Computed band gap, maximum zone-centre phonon frequency without LO shift, density and mean nearest-neighbour distance for crystals that contain nitrogen

Each row is one of 6 crystals that contain nitrogen, with its band gap, maximum zone-centre phonon frequency without LO shift, density and mean nearest-neighbour distance as calculated with LAK in VASP 6.6.1.

| crystal | structure | band gap (eV) | max. phonon at Γ, no LO shift (cm⁻¹) | density (g/cm³) | mean nearest-neighbour distance (Å) |
|---|---|---|---|---|---|
| InN | rock salt | 0.529 | 254.2 | 8.2 | 2.35 |
| AlIn2N3 | P-3m1 | 1.788 | 631.6 | 7.3 | 2.22 |
| Sc2AlN3 | P-3m1 | 1.015 | 722.3 | 4.2 | 2.18 |
| YScAlN3 | P3m1 | 0.955 | 680.7 | 4.8 | 2.23 |
| TaN | rock salt | 0.000 | 378.4 | 14.8 | 2.22 |
| ScN | rock salt | 0.587 | 314.8 | 4.2 | 2.27 |

On the whole, band gap and maximum zone-centre phonon frequency without LO shift go up together, in the sense that crystals whose band gap is larger mostly have a higher maximum zone-centre phonon frequency without LO shift. Take InN and TaN, though. The band gap of InN is larger, 0.529 eV to 0.000 eV, but its maximum zone-centre phonon frequency without LO shift, at 254.2 cm⁻¹, is lower than the 378.4 cm⁻¹ of TaN. Averaging the band gap over the 3 crystals that contain aluminium gives 1.253 eV. Over the others it gives 0.372 eV.